# Films with (010) faces: mean nearest-neighbour distance, surface energy and minimum direct gap

We consider 12 films with (010) faces. Their mean nearest-neighbour distance, surface energy and minimum direct gap, given in the table, are results of PBEsol calculations carried out in the unnamed plane-wave code.

```
crystal,crystal structure,film,mean nearest-neighbour distance (Å),surface energy (J/m²),minimum direct gap (eV)
ZrTiPb2O6(010),Amm2,8.0 Å,2.01,0.766,2.80
Pb3Se2S(010),Immm,12.1 Å,2.83,0.222,0.91
Ba2LaTaO6(010),C2/m,9.1 Å,2.14,1.178,2.20
Sc4AlN5(010),Immm,6.6 Å,2.14,1.272,0.38
AlGaIn3P5(010),Cm,6.0 Å,2.41,0.822,0.74
GaIn3As4(010),Cm,4.2 Å,2.50,0.461,1.65
SnO2(010),Pbca,4.8 Å,1.98,1.123,2.43
MgHgS2(010),Cm,4.1 Å,2.40,0.362,2.18
AlIn4Sb2P3(010),R3m,4.3 Å,2.50,0.466,1.71
NbAlO4(010),Pnc2,9.2 Å,1.84,1.879,2.85
ZnCdTe2(010),Cm,6.6 Å,2.64,0.307,1.65
TiO2(010),Pnma,3.7 Å,1.81,0.379,3.70
```

The minimum direct gap ranges from 0.38 eV for Sc4AlN5(010) to 3.70 eV for TiO2(010). A larger mean nearest-neighbour distance is generally accompanied by a smaller minimum direct gap in this table. Consider, as a counterexample, AlIn4Sb2P3(010) and Sc4AlN5(010). The mean nearest-neighbour distance is 2.50 Å for AlIn4Sb2P3(010) and 2.14 Å for Sc4AlN5(010), whereas the minimum direct gap is 1.71 eV and 0.38 eV, so the minimum direct gap of AlIn4Sb2P3(010) is larger despite its larger mean nearest-neighbour distance. Consider, too, ZnCdTe2(010) and AlGaIn3P5(010). Here ZnCdTe2(010) has the larger mean nearest-neighbour distance, 2.64 Å against 2.41 Å, while its minimum direct gap of 1.65 eV is larger than that of AlGaIn3P5(010) (0.74 eV). If we separate the 5 crystals that contain oxygen from the rest, we find a mean minimum direct gap of 2.80 eV for them and of 1.32 eV for the others.